For 6 crystals of the CdI2 type we ran rev-vdW-DF2 calculations in VASP 6.6.1. The table shows the resulting elastic constant C13, maximum atomic spin moment and lattice parameter a.

```
crystal,C13 (GPa),max. spin moment of an atom (μB),a (Å)
MnBr2,9.4,4.404,3.835
FeBr2,9.9,3.452,3.674
CoBr2,9.9,2.410,3.681
NiBr2,10.7,1.346,3.650
CoCl2,11.1,2.479,3.477
CoI2,14.5,0.909,3.848
```

Among these crystals, CoI2 has the highest elastic constant C13 (14.5 GPa) and MnBr2 the lowest (9.4 GPa). Crystals with a higher elastic constant C13 tend to have a smaller maximum atomic spin moment, though not in every case. Compare CoCl2 with CoBr2: CoCl2 has a higher elastic constant C13 (11.1 GPa versus 9.9 GPa), and still its maximum atomic spin moment of 2.479 μB is larger than the 2.410 μB of CoBr2.